# Substitution energy and density of states near the Fermi level, calculated for niobium-doped crystals

The table gives substitution energy and density of states near the Fermi level for 14 niobium-doped crystals, calculated with PBE in CP2K.

```
crystal,crystal structure,defect,substitution energy (eV),DOS within 0.4 eV of the Fermi level (states/eV per atom)
TiTaSi4,F222,"Nb-doped, cell of 36 atoms",0.213,0.30
ZrTa2WC4,Cmmm,"Nb-doped, cell of 32 atoms",-1.251,0.32
HfTiSi4,F222,"Nb-doped, cell of 36 atoms",-0.153,0.32
TiAl6W,P4/mmm,"Nb-doped, cell of 32 atoms",-0.025,0.34
Li2PtOsO6,R-3,"Nb-doped, cell of 40 atoms",-4.925,0.36
Ti6Al16Ir7,Fm-3m,"Nb-doped, cell of 29 atoms",-0.005,0.39
ZrTi3Si4,Pm,"Nb-doped, cell of 32 atoms",0.281,0.40
TaVC2,R-3m,"Nb-doped, cell of 28 atoms",0.374,0.44
HfMoC2,P-3m1,"Nb-doped, cell of 36 atoms",0.660,0.45
TiTa2WSi4,Pmm2,"Nb-doped, cell of 32 atoms",-0.069,0.50
Hf3Ge2,P4/mbm,"Nb-doped, cell of 30 atoms",0.169,0.60
Mo5Si3,P6_3/mcm,"Nb-doped, cell of 32 atoms",-0.780,0.79
TiAl,P-3m1,"Nb-doped, cell of 36 atoms",0.357,0.81
Sc3Ta3Cd2,P-4m2,"Nb-doped, cell of 32 atoms",-0.129,0.92
```

Density of states near the Fermi level ranges from 0.30 states/eV per atom for Nb-doped TiTaSi4 to 0.92 states/eV per atom for Nb-doped Sc3Ta3Cd2. Across these crystals, density of states near the Fermi level and substitution energy appear unrelated. The defects carry no charge, and their energies assume exchange of atoms with the pure elements.